## Calculated distance to the site's neighbours and substitution energy of point defects in crystals that contain sulfur

For 14 point defects in crystals that contain sulfur, the distance to the site's neighbours and substitution energy were calculated with PET-MAD-S 1.6+D3(BJ). The calculations were run in UPET 0.3.1, and the results are collected in the table.

| crystal | crystal structure | defect | mean distance to neighbours (Å) | substitution energy (eV) |
|---|---|---|---|---|
| ZrHfS4 | P2/m | Cl-doped, +2% biaxial strain in the (100) plane, cell of 24 atoms | 2.7239 | -0.8 |
| Cd2SeS | P3m1 | Zn-doped, cell of 32 atoms | 2.4293 | -0.3 |
| W3SeS5 | Cm | Mo-doped, cell of 27 atoms | 2.4283 | -0.2 |
| Mo4Se7S | P3m1 | Cl-doped, cell of 36 atoms | 2.5045 | 0.0 |
| BiSBr | Pnma | Se-doped, cell of 24 atoms | 2.7951 | 0.2 |
| CoAsS | P2_13 | Se-doped, cell of 24 atoms | 2.3347 | 0.3 |
| MoTeS | P-3m1 | Sb-doped, cell of 24 atoms | 2.7624 | 0.4 |
| HfS2 | CdI2 type | Ti-doped, cell of 27 atoms | 2.4511 | 1.0 |
| WMoSe2S2 | P3m1 | Te-doped, cell of 24 atoms | 2.7022 | 1.4 |
| WSeS | P-6m2 | P-doped, cell of 24 atoms | 2.4325 | 1.5 |
| WMoS4 | R3m | P-doped, +1% biaxial strain in the (0001) plane, cell of 24 atoms | 2.4249 | 1.6 |
| WS2 | P6_3/mmc | N-doped, +2% biaxial strain in the (0001) plane, cell of 24 atoms | 2.0323 | 1.6 |
| HfSnS4 | P2/m | Nb-doped, +1.5% biaxial strain in the (100) plane, cell of 24 atoms | 2.4857 | 1.9 |
| TiS3 | P2_1/m | P-doped, cell of 32 atoms | 2.5410 | 2.1 |

No clear relation between distance to the site's neighbours and substitution energy is seen in this table. The distance to the site's neighbours of Se-doped BiSBr, 2.7951 Å, is the largest value in the table. At the other end, 2.0323 Å is obtained for N-doped WS2. Zn-doped Cd2SeS and P-doped WSeS have nearly the same distance to the site's neighbours (2.4293 Å and 2.4325 Å) but clearly different substitution energy values (-0.3 eV and 1.5 eV).

Only neutral defects are considered, and atoms are taken to be exchanged with the pure elements in the energies given.